The table below lists the mean nearest-neighbour distance and density of 7 crystals that contain iron, which we calculate with revPBE in Quantum ESPRESSO.

```
crystal	mean nearest-neighbour distance (Å)	density (g/cm³)
FeSn2H6 (Fm-3m)	1.839	5.140
Fe2PI (P-6m2)	2.440	6.099
FePb2H6 (Fm-3m)	1.849	7.556
FeCo2Ge (Heusler)	2.499	8.508
FePd3 (Cu3Au type)	2.769	10.371
Fe3Pt (Cu3Au type)	2.661	11.299
FePt3 (Cu3Au type)	2.775	17.608
```

- The mean nearest-neighbour distance ranges from 1.839 Å for FeSn2H6 to 2.775 Å for FePt3.
- Where the mean nearest-neighbour distance is larger, the density is mostly higher too.
- Fe2PI and FePb2H6 go against this tendency: Fe2PI has the larger mean nearest-neighbour distance (2.440 Å against 1.849 Å), yet its density is lower (6.099 g/cm³ against 7.556 g/cm³).
- FePd3 and FePt3 have nearly the same mean nearest-neighbour distance, 2.769 Å and 2.775 Å, but their density differs clearly: 10.371 g/cm³ against 17.608 g/cm³.

As revPBE usually overestimates volumes slightly, the densities it gives are a little low.